For 13 crystals that contain silicon we calculated the Young's modulus and mean nearest-neighbour distance with PET-OMAD-S in UPET, and the table collects the results.

```
crystal            Young's modulus (GPa)  mean nearest-neighbour distance (Å)
SiGe5Pb4 (Imm2)                       43                               2.6084
CaSi2 (CdI2 type)                     69                               2.5823
HfTiSiGe (Pmm2)                      125                               2.6230
Ti2TaNbSi4 (Pmmm)                    156                               2.5595
Hf4TiTa5Si6 (P3)                     200                               2.6216
Hf2SiGeS2 (P-4m2)                    201                               2.5994
CoNiSi4 (P4/mmm)                     206                               2.3014
Si7C3 (Imm2)                         212                               1.9015
Mg4Si2GeSnN8 (P1)                    213                               1.8686
HfSiS (P4/nmm)                       215                               2.5761
Si6GeC7 (R3m)                        400                               1.8930
Si3GeO8 (Pmmm)                       450                               1.7856
Si3N4 (Fd-3m)                        585                               1.8067
```

The mean nearest-neighbour distance and the Young's modulus mostly pull in opposite directions here. Where the mean nearest-neighbour distance is larger, the Young's modulus is usually lower. Hf4TiTa5Si6 and CaSi2 go against the trend. Hf4TiTa5Si6 has the larger mean nearest-neighbour distance of the two (2.6216 Å versus 2.5823 Å), but its Young's modulus of 200 GPa is higher than the 69 GPa we get for CaSi2. If you scan the Young's modulus column, the top value belongs to Si3N4 with 585 GPa and the bottom value to SiGe5Pb4 with 43 GPa.